# Calculated work function and density of states near the Fermi level of films that contain carbon

The table below summarises the work function and density of states near the Fermi level of 12 films that contain carbon. All values were obtained from LDA calculations performed in VASP. Prior to these calculations, all structures were relaxed using PBEsol.

| crystal | crystal structure | film | work function (eV) | DOS within 0.2 eV of the Fermi level (states/eV per atom) |
|---|---|---|---|---|
| Hf6CN5(100) | C2/m | 20.3 Å | 2.612 | 0.27 |
| Zr2CN(110) | P4/mmm | 13.8 Å | 3.328 | 0.26 |
| ZrC(110) | rock salt | 6.6 Å | 3.350 | 0.27 |
| Ti3CN2(010) | Immm | 8.5 Å | 3.540 | 0.31 |
| Ti2VCN2(010) | Immm | 8.3 Å | 3.733 | 0.39 |
| Ta2C(11-20) | CdI2 type | 7.7 Å | 3.905 | 0.64 |
| HfTiNb2C4(010) | C2/m | 4.7 Å | 4.166 | 0.59 |
| Si3GeSn2C4(11-20) | R3m | 6.8 Å | 4.746 | 0.18 |
| Si4Ge2SnC3(100) | I-4m2 | 6.9 Å | 4.785 | 0.23 |
| Si3C(11-20) | P3m1 | 10.1 Å | 4.812 | 0.18 |
| Si5Ge4C(11-20) | R3m | 7.5 Å | 5.005 | 0.26 |
| Co2C(100) | Pnnm | 4.3 Å | 5.091 | 1.35 |

Despite an almost identical work function, at 5.005 eV for Si5Ge4C(11-20) and 5.091 eV for Co2C(100), the two crystals differ markedly in density of states near the Fermi level: 0.26 states/eV per atom against 1.35 states/eV per atom. For the crystals listed, knowledge of the work function gives little indication of the density of states near the Fermi level. Averaged over the 4 crystals that contain silicon, the density of states near the Fermi level is 0.21 states/eV per atom. For the other crystals the mean is 0.51 states/eV per atom.